Calculated values of Poisson's ratio and transverse speed of sound across crystals that contain germanium

For 13 crystals that contain germanium, the Poisson's ratio and transverse speed of sound were calculated with MACE-MPA-0 using MACE 0.3.16, and the results are collected in the table below.

\begin{tabular}{lrrr}
\hline
crystal & structure & Poisson's ratio & transverse speed of sound (km/s) \\
\hline
ZrNiGe2 & P4/nmm & 0.245 & 3.09 \\
Mg2SiGeN4 & Pc & 0.252 & 5.00 \\
SiGeO4 & I-4m2 & 0.253 & 4.78 \\
TiNiGe & P-62m & 0.295 & 3.26 \\
Zn3Si2GeP6 & C2 & 0.300 & 3.26 \\
Ni2SiGe & P2\_1/m & 0.308 & 3.06 \\
TaVGe2 & R-3m & 0.323 & 2.40 \\
CuGeSbSe & R3m & 0.324 & 1.88 \\
Si5Ge3C2 & Cm & 0.327 & 3.03 \\
Pd5Pt3Ge8 & Pm & 0.347 & 1.99 \\
GePb2C & P-4m2 & 0.357 & 1.44 \\
TiTaGe2 & Pmm2 & 0.364 & 2.17 \\
GeSnPbC & P3m1 & 0.401 & 1.32 \\
\hline
\end{tabular}

As a rule, though not in every case, the transverse speed of sound is lower where the Poisson's ratio is higher. The tendency does not hold for SiGeO4 and ZrNiGe2. The Poisson's ratio is 0.253 for SiGeO4 and 0.245 for ZrNiGe2, while the transverse speed of sound is 4.78 km/s and 3.09 km/s respectively, so the transverse speed of sound of SiGeO4 is higher. The 5 crystals that contain silicon have a mean transverse speed of sound of 3.83 km/s, compared with 2.19 km/s for the rest. Mg2SiGeN4 tops the table for transverse speed of sound with 5.00 km/s, while GeSnPbC comes last with 1.32 km/s.